This table gives the transverse speed of sound, Young's modulus and minimum optical phonon frequency of 12 crystals that contain oxygen. Every value was computed with PET-OMat-S using UPET.

```json
[
  {"crystal": "Li2ZrMoO6 (R3)", "transverse speed of sound (km/s)": 3.69, "Young's modulus (GPa)": 152.9, "min. optical phonon at Γ (cm⁻¹)": 145.3},
  {"crystal": "ZrHf2MoO8 (Amm2)", "transverse speed of sound (km/s)": 3.31, "Young's modulus (GPa)": 235.6, "min. optical phonon at Γ (cm⁻¹)": 88.6},
  {"crystal": "TiTa2NbO8 (C2/m)", "transverse speed of sound (km/s)": 3.47, "Young's modulus (GPa)": 232.2, "min. optical phonon at Γ (cm⁻¹)": -77.5},
  {"crystal": "LiNbTeO6 (R3)", "transverse speed of sound (km/s)": 4.23, "Young's modulus (GPa)": 213.3, "min. optical phonon at Γ (cm⁻¹)": 159.1},
  {"crystal": "TiV3O8 (Pmmm)", "transverse speed of sound (km/s)": 4.90, "Young's modulus (GPa)": 272.9, "min. optical phonon at Γ (cm⁻¹)": -92.3},
  {"crystal": "La2O3 (P-3m1)", "transverse speed of sound (km/s)": 2.36, "Young's modulus (GPa)": 98.1, "min. optical phonon at Γ (cm⁻¹)": 97.7},
  {"crystal": "Co3NiPd2O6 (C2/m)", "transverse speed of sound (km/s)": 3.15, "Young's modulus (GPa)": 188.6, "min. optical phonon at Γ (cm⁻¹)": 105.2},
  {"crystal": "MgZnTe2O8 (P2)", "transverse speed of sound (km/s)": 3.34, "Young's modulus (GPa)": 161.3, "min. optical phonon at Γ (cm⁻¹)": 121.5},
  {"crystal": "FeCoO3 (R-3)", "transverse speed of sound (km/s)": 4.20, "Young's modulus (GPa)": 254.0, "min. optical phonon at Γ (cm⁻¹)": 189.2},
  {"crystal": "VGeO4 (I4_1md)", "transverse speed of sound (km/s)": 4.77, "Young's modulus (GPa)": 300.5, "min. optical phonon at Γ (cm⁻¹)": 160.7},
  {"crystal": "SrRuNO2 (P4/mmm)", "transverse speed of sound (km/s)": 3.55, "Young's modulus (GPa)": 204.9, "min. optical phonon at Γ (cm⁻¹)": -33.2},
  {"crystal": "Ta2NiO6 (P-1)", "transverse speed of sound (km/s)": 2.50, "Young's modulus (GPa)": 116.4, "min. optical phonon at Γ (cm⁻¹)": 74.2}
]
```

Among all entries, VGeO4 shows the highest Young's modulus (300.5 GPa) and La2O3 the lowest (98.1 GPa). In general, a higher transverse speed of sound goes with a higher Young's modulus in this table. Consider Li2ZrMoO6 and ZrHf2MoO8. Although the transverse speed of sound of Li2ZrMoO6 is higher (3.69 km/s against 3.31 km/s), its Young's modulus is lower: 152.9 GPa against 235.6 GPa.

Negative entries in the phonon table denote imaginary frequencies, which indicate that the structure is not stable in this form.